Calculated change in volume per atom, substitution energy and distance to the site's neighbours of phosphorus-doped crystals

The table lists the change in volume per atom, substitution energy and distance to the site's neighbours of 8 phosphorus-doped crystals, as calculated with r2SCAN in VASP 6.6.1.

| crystal | crystal structure | defect | change in volume (%) | substitution energy (eV) | mean distance to neighbours (Å) |
|---|---|---|---|---|---|
| Mg8SiGe3 | Pm-3m | P-doped, cell of 24 atoms | −1.33 | −0.3 | 2.7706 |
| ZrHfGe2S2 | P4mm | P-doped, cell of 24 atoms | 0.14 | 0.8 | 2.6816 |
| Ti2GaAs3 | P-6m2 | P-doped, cell of 24 atoms | −5.72 | −0.1 | 2.5621 |
| Mg2Zn2Se3S | P3m1 | P-doped, cell of 32 atoms | 0.62 | 3.4 | 2.4540 |
| Cu2ZnSnSe4 | I-42m | P-doped, cell of 32 atoms | −1.59 | 1.9 | 2.4303 |
| Ta2C | CdI2 type | P-doped, cell of 27 atoms | 2.70 | 2.0 | 2.3318 |
| Mg2ZnO3 | I4/mmm | P-doped, cell of 30 atoms | 6.37 | 7.5 | 2.3095 |
| LiRhB2 | P-6m2 | P-doped, cell of 24 atoms | 4.18 | 1.0 | 1.7779 |

Of all entries, the change in volume per atom is largest for P-doped Mg2ZnO3 (6.37 %) and smallest for P-doped Ti2GaAs3 (−5.72 %). The change in volume per atom is mostly smaller where the distance to the site's neighbours is larger. Against this trend, the change in volume per atom of P-doped Mg8SiGe3 (−1.33 %) is larger than that of P-doped Ti2GaAs3 (−5.72 %), even though the distance to the site's neighbours of P-doped Mg8SiGe3 (2.7706 Å) is larger than that of P-doped Ti2GaAs3 (2.5621 Å). Defect energies are given for neutral defects, with atoms exchanged with the pure elements.